### Band gaps across a set of crystals of space group P-6m2

For this exercise we calculated the band gaps of 8 crystals of space group P-6m2 with PBE+D2, using Quantum ESPRESSO, and collected the results in the table. Before the calculations, all structures were relaxed with a different method, rev-vdW-DF2. The mean atomic mass in the table is not a result of the calculations. It follows from the formula alone.

```json
[
  {"crystal": "InBN2", "mean atomic mass (u)": 38.41, "band gap (eV)": 0.000},
  {"crystal": "VFeBr2N2", "mean atomic mass (u)": 49.10, "band gap (eV)": 0.000},
  {"crystal": "ScBN2", "mean atomic mass (u)": 20.95, "band gap (eV)": 0.000},
  {"crystal": "VNiBr2N2", "mean atomic mass (u)": 49.58, "band gap (eV)": 0.000},
  {"crystal": "In2PCl", "mean atomic mass (u)": 74.02, "band gap (eV)": 0.638},
  {"crystal": "In2PI", "mean atomic mass (u)": 96.88, "band gap (eV)": 0.828},
  {"crystal": "Ga2PCl", "mean atomic mass (u)": 51.47, "band gap (eV)": 0.844},
  {"crystal": "AlBN2", "mean atomic mass (u)": 16.45, "band gap (eV)": 2.323}
]
```

Sorting the crystals by mean atomic mass does not bring any order into the band gap.